**Calculated volume per atom, elastic constant C33 and elastic constant C12 for crystals of four elements**

Listed below are the volume per atom, elastic constant C33 and elastic constant C12 of 11 crystals of four elements. All values were calculated with MACE-MPA-0 using MACE.

```
crystal,volume per atom (Å³),C33 (GPa),C12 (GPa)
Zr2Hf2GeO10 (R-3m),10.8,280.66,157
HfV2Si3C6 (P31m),11.6,255.43,139
AlFe2BiO6 (R3),11.5,227.86,129
Mn2AlInCo4 (R-3m),12.6,312.98,97
TaGaGeC (P3m1),16.8,126.41,84
AlGa4P2N3 (R3m),14.7,249.76,51
LiInAg6O4 (R-3m),18.6,54.22,50
MnCdAsI (P3m1),26.3,63.93,48
Mg2Zn2CdSe5 (R3m),26.4,86.61,35
Pb4TeSeS2 (R3m),29.9,62.46,26
Al2GaIn3Sb6 (P-4m2),32.8,62.56,20
```

Among the crystals listed, the volume per atom is largest for Al2GaIn3Sb6 at 32.8 Å³ and smallest for Zr2Hf2GeO10 at 10.8 Å³. Where the volume per atom is larger, the elastic constant C12 is usually lower. This does not hold for HfV2Si3C6 and AlFe2BiO6. The volume per atom of HfV2Si3C6 is larger, 11.6 Å³ against 11.5 Å³, while its elastic constant C12 is higher, 139 GPa against 129 GPa.